The values in the table are computed ones: the volume per atom and density of 15 crystals of space group P4mm, from r2SCAN runs in the unnamed plane-wave code. Calculations of this kind do not tell us whether all of these crystals can actually be made. Some of them exist only on paper.

| crystal | volume per atom (Å³) | density (g/cm³) |
|---|---|---|
| Th2P2SeS | 22.569 | 7.8 |
| Mg2ZnHgSe4 | 22.413 | 5.8 |
| LaYGa4Pt4 | 18.853 | 11.3 |
| Zr2Si2SeS | 18.122 | 5.3 |
| TiCuAgW | 15.277 | 11.0 |
| Zr2TaWN2 | 14.777 | 10.8 |
| TiCuAgRu | 14.582 | 9.1 |
| Hf2TaWN2 | 14.377 | 14.4 |
| TaVSi2P2 | 14.157 | 6.8 |
| Ba2TiSnO6 | 13.563 | 6.6 |
| Mn3Co3Pt2 | 13.509 | 11.2 |
| VPtRu3Si5 | 12.762 | 9.0 |
| Ti2TaWN2 | 12.270 | 11.0 |
| MnFeCoNi | 11.924 | 8.0 |
| HfTi2MoN4 | 10.242 | 8.6 |

The volume per atom spans the range from 10.242 Å³ for HfTi2MoN4 to 22.569 Å³ for Th2P2SeS. In this table the density and the volume per atom show no clear relation to each other. Keep in mind that density is simply the mean atomic mass over the volume per atom. If the mass is in u and the volume in Å³, a factor of 1.6605 converts the result to g/cm³. Of the crystals in the table, 3 contain selenium. Their mean volume per atom is 21.035 Å³, while the others have a mean of 13.858 Å³. Not every group series gives a simple trend. In Ti2TaWN2 12.270 Å³, Zr2TaWN2 14.777 Å³, Hf2TaWN2 14.377 Å³ one element moves down its group, but the volume per atom changes direction along the way.